Computed distance to the site's neighbours and change in volume per atom of silicon-doped crystals that contain sulfur

The table lists distance to the site's neighbours and change in volume per atom for 6 silicon-doped crystals that contain sulfur, all calculated with LDA in CP2K.

| crystal | crystal structure | defect | mean distance to neighbours (Å) | change in volume (%) |
|---|---|---|---|---|
| GeSb2Te2S2 | R3m | Si-doped, cell of 28 atoms | 2.65 | -1.64 |
| Cu2HgGeS4 | Pmn2_1 | Si-doped, cell of 32 atoms | 2.14 | -0.85 |
| ZnCu2GeS4 | Pmn2_1 | Si-doped, cell of 32 atoms | 2.14 | -0.78 |
| Al4TeSeS2 | P3m1 | Si-doped, cell of 32 atoms | 2.32 | -0.57 |
| HgS | zinc blende | Si-doped, cell of 54 atoms | 2.17 | -0.09 |
| Al2CdS4 | spinel | Si-doped, cell of 28 atoms | 2.41 | -0.04 |

Plotted against each other, change in volume per atom and distance to the site's neighbours scatter without a clear trend in this set.